Listed below are 14 crystals of 5 elements together with their volume per atom and density, as calculated in UPET at the PET-MAD-S 1.6 level. We include the mean atomic mass for comparison, but it is derived from the formula rather than from the calculations.

```
crystal          structure  volume per atom (Å³)  density (g/cm³)  mean atomic mass (u)
HfPt2TeSe3S2            Cm                24.290             7.58                110.81
ZnHg3TeSe2S             Pm                28.324             7.22                123.09
CuAg3Hg2Sn2Te8          C2                33.109             6.42                127.91
Ge8Sn4Te8Se3S         P3m1                28.081             5.78                 97.74
CsRbSn2Pb2O7            P3                22.088             5.68                 75.55
LaYScAlO6               R3                11.755             5.59                 39.57
AlGa3In4Sb4As4         R3m                28.708             5.36                 92.63
NaSc2AgTeSe3          Pmmm                22.860             5.31                 73.16
TiWMoSnS8              P-1                20.505             4.74                 58.57
Zn3Al3Sb2AsSe3          Cm                25.086             4.59                 69.37
Mg3Zn3Cd4Hg2S12       P31m                23.309             4.47                 62.69
Al3In3Sb2AsP3         Pmm2                25.997             4.45                 69.73
RbCdH2I3O               Cc                30.701             4.03                 74.57
Mg3Zn2CdSe3S3           Cm                23.656             3.80                 54.10
```

The density and the mean atomic mass tend to rise together: a higher density mostly goes with a higher mean atomic mass. Compare LaYScAlO6 with RbCdH2I3O. The density is 5.59 g/cm³ for LaYScAlO6 and 4.03 g/cm³ for RbCdH2I3O, so LaYScAlO6 has the higher density, but its mean atomic mass is lower: 39.57 u against 74.57 u.

The larger volume per atom of RbCdH2I3O accounts for its lower density compared with LaYScAlO6, despite its heavier atoms. Density equals mean atomic mass over volume per atom, and the volumes are 30.701 Å³ and 11.755 Å³ respectively. Although CsRbSn2Pb2O7 and LaYScAlO6 are almost matched in density (5.68 g/cm³ versus 5.59 g/cm³), they are well apart in mean atomic mass (75.55 u versus 39.57 u).